Table of band gap and mean nearest-neighbour distance for films with (010) faces that contain antimony

We calculate the band gap and mean nearest-neighbour distance of 13 films with (010) faces that contain antimony with PBEsol in VASP, and the table below gives the results.

<table>
<tr><th>crystal</th><th>crystal structure</th><th>film</th><th>band gap (eV)</th><th>mean nearest-neighbour distance (Å)</th></tr>
<tr><td>Al2In3SbP4(010)</td><td>Cm</td><td>4.1 Å</td><td>1.638</td><td>2.418</td></tr>
<tr><td>In3SbAsP(010)</td><td>Cm</td><td>4.4 Å</td><td>1.438</td><td>2.566</td></tr>
<tr><td>Ga3InSbAs3(010)</td><td>Cm</td><td>10.4 Å</td><td>0.616</td><td>2.493</td></tr>
<tr><td>Sb4Te5Se(010)</td><td>C2/m</td><td>8.5 Å</td><td>0.592</td><td>2.762</td></tr>
<tr><td>Ga3SbAs2(010)</td><td>Imm2</td><td>12.4 Å</td><td>0.498</td><td>2.483</td></tr>
<tr><td>AlGa3Sb4(010)</td><td>Cm</td><td>10.8 Å</td><td>0.440</td><td>2.640</td></tr>
<tr><td>MgSb2(010)</td><td>P2_1/m</td><td>10.1 Å</td><td>0.000</td><td>2.885</td></tr>
<tr><td>Al2GaInSb4(010)</td><td>Cm</td><td>6.6 Å</td><td>0.000</td><td>2.679</td></tr>
<tr><td>In2BiSb(010)</td><td>P2_1/m</td><td>7.2 Å</td><td>0.000</td><td>3.106</td></tr>
<tr><td>Al2Ga3Sb4As(010)</td><td>Cm</td><td>6.4 Å</td><td>0.000</td><td>2.575</td></tr>
<tr><td>In2SbAs(010)</td><td>Cm</td><td>8.5 Å</td><td>0.000</td><td>2.748</td></tr>
<tr><td>Al2SbAs(010)</td><td>Cm</td><td>13.2 Å</td><td>0.000</td><td>2.624</td></tr>
<tr><td>MgIn2Sb(010)</td><td>Cm</td><td>8.2 Å</td><td>0.000</td><td>2.968</td></tr>
</table>

Crystals with a larger mean nearest-neighbour distance mostly have a smaller band gap. Sb4Te5Se(010) and Al2Ga3Sb4As(010) go against this tendency. The mean nearest-neighbour distance of Sb4Te5Se(010) is larger (2.762 Å against 2.575 Å), yet its band gap is larger (0.592 eV against 0.000 eV). Of all entries, In2BiSb(010) shows the largest mean nearest-neighbour distance (3.106 Å) and Al2In3SbP4(010) the smallest mean nearest-neighbour distance (2.418 Å).